### Results for sheets that contain sulfur: minimum direct gap and layer spacing

For 6 sheets that contain sulfur, the minimum direct gap and layer spacing were calculated with PBE+D3(BJ), using SIESTA, and are summarised in the table.

<table>
<tr><th>crystal</th><th>form</th><th>minimum direct gap (eV)</th><th>layer spacing (Å)</th></tr>
<tr><td>SnS2</td><td>4 layers</td><td>1.59</td><td>5.723</td></tr>
<tr><td>Sn3Se5S</td><td>2 layers</td><td>0.77</td><td>5.913</td></tr>
<tr><td>ZnCdP2S6</td><td>2 layers</td><td>2.54</td><td>6.482</td></tr>
<tr><td>Ga2SeS</td><td>4 layers</td><td>1.38</td><td>7.778</td></tr>
<tr><td>Bi2Te2S</td><td>2 layers</td><td>0.68</td><td>9.870</td></tr>
<tr><td>BiSbTe2S</td><td>parallel, Te over Sb</td><td>0.61</td><td>10.123</td></tr>
</table>

The layer spacing and the minimum direct gap tend to move in opposite directions, a larger layer spacing usually being accompanied by a smaller minimum direct gap. One departure from this is found for ZnCdP2S6 compared with SnS2. The layer spacing is larger for ZnCdP2S6 (6.482 Å against 5.723 Å), but the minimum direct gap is larger (2.54 eV against 1.59 eV). The largest layer spacing in the table is found for BiSbTe2S (10.123 Å), the smallest for SnS2 (5.723 Å).